Using vdW-DF-C09 in SIESTA 5.4.2, we computed the surface energy and band gap of 7 films with (11-20) faces. The table summarizes these results.

\begin{tabular}{lrrrr}
\hline
crystal & crystal structure & film & surface energy (J/m²) & band gap (eV) \\
\hline
LaAl2Ge2(11-20) & P-3m1 & 6.5 Å & 1.143 & 0.0 \\
HfTiC(11-20) & R3m & 4.7 Å & 3.270 & 0.0 \\
Y2In(11-20) & P6\_3/mmc & 5.3 Å & 1.232 & 0.0 \\
NiAs(11-20) & NiAs type & 5.4 Å & 1.545 & 0.0 \\
Tl2BrCl(11-20) & R-3m & 6.8 Å & 0.348 & 1.8 \\
YTlS2(11-20) & R-3m & 7.9 Å & 0.904 & 1.8 \\
AlN(11-20) & wurtzite & 9.4 Å & 2.801 & 3.0 \\
\hline
\end{tabular}

The surface energy reaches its maximum of 3.270 J/m² for HfTiC(11-20). Its minimum, 0.348 J/m², belongs to Tl2BrCl(11-20). No systematic dependence of the surface energy on the band gap appears in these data.